## Crystals of four elements: density of states near the Fermi level and Fermi velocity

Below are density of states near the Fermi level and Fermi velocity for 18 crystals of four elements. They come from calculations with PBEsol, carried out in GPAW. The crystal structures had been relaxed with PBE before these calculations. The mean atomic mass column comes from the formulas, not from the calculations.

```
crystal           mean atomic mass (u)  DOS within 0.2 eV of the Fermi level (states/eV per atom)  mean Fermi velocity (×10⁵ m/s)
MnZnPI (P3m1)                       70                                                       0.26                            2.78
SnGeSiC (Pmm2)                      58                                                       0.29                            7.92
AlTlSeS (P4/mmm)                    86                                                       0.43                            8.13
GaTlSeS (P4/mmm)                    96                                                       0.43                            8.56
TiNbSiC (P4/mmm)                    45                                                       0.45                            4.80
TiPbAsN (P3m1)                      86                                                       0.46                            6.86
PdPtPbSb (P3m1)                    158                                                       0.48                            7.29
MgCuPI (Pmm2)                       61                                                       0.49                            3.28
InTlSeS (P4/mmm)                   108                                                       0.50                            7.23
GaNiCuPt (F-43m)                    97                                                       0.55                            5.31
TaAlCoRu (P4mm)                     92                                                       0.56                            2.84
NbCrSiC (P4/mmm)                    46                                                       0.58                            3.51
TiTaCuRu (P4mm)                     98                                                       0.59                            2.75
NbWSiC (P4/mmm)                     79                                                       0.60                            5.37
TiNbSiGe (Pmmm)                     60                                                       0.61                            4.59
KTiTeO (Pmm2)                       58                                                       0.62                            1.88
VTlSnC (P3m1)                       97                                                       0.63                            2.46
TiTaAlRu (P4mm)                     89                                                       1.14                            2.43
```

- Of all entries, GaTlSeS shows the highest Fermi velocity (8.56 ×10⁵ m/s) and KTiTeO the lowest (1.88 ×10⁵ m/s).
- There is a tendency for the density of states near the Fermi level to go down as the Fermi velocity goes up, with some exceptions.
- InTlSeS and MnZnPI go against this tendency. InTlSeS has the higher Fermi velocity (7.23 ×10⁵ m/s against 2.78 ×10⁵ m/s), yet its density of states near the Fermi level is higher (0.50 states/eV per atom against 0.26 states/eV per atom).